The table lists band gaps for 12 crystals of space group Cm that contain phosphorus, calculated with LDA in CP2K. Before these calculations, each structure was relaxed with r2SCAN. The mean atomic mass is not a calculated result. It follows from the formula. Whether each of these crystals can be made is beyond what these calculations show. Some are known only on paper.

| crystal | band gap (eV) | mean atomic mass (u) |
|---|---|---|
| Ga2In2Sb3P | 0.00 | 95.7 |
| In3SbAsP | 0.00 | 95.4 |
| In6As5P | 0.00 | 91.2 |
| In5As2P3 | 0.00 | 81.7 |
| Ga4Sb2AsP | 0.00 | 78.5 |
| Ga6As5P | 0.43 | 68.7 |
| Al6As5P | 1.49 | 47.3 |
| Al4As3P | 1.68 | 45.5 |
| Al2In2BP5 | 0.74 | 44.9 |
| AlGa3P2N2 | 0.27 | 40.8 |
| Al4Ga2AsP5 | 1.40 | 39.8 |
| Al6GaP7 | 1.51 | 32.0 |

Al6As5P 1.49 eV, Ga6As5P 0.43 eV, In6As5P 0.00 eV: only one element changes, down the group, and the band gap drops with each step. Where the band gap is larger, the mean atomic mass is usually lower. An exception: Al6As5P has a larger band gap than AlGa3P2N2 (1.49 eV against 0.27 eV), while its mean atomic mass is higher (47.3 u against 40.8 u). Al4As3P is also an exception. Its band gap is larger than that of Al4Ga2AsP5 (1.68 eV against 1.40 eV), yet its mean atomic mass is higher (45.5 u against 39.8 u). The 6 crystals that contain aluminium have a mean band gap of 1.18 eV, the others one of 0.07 eV.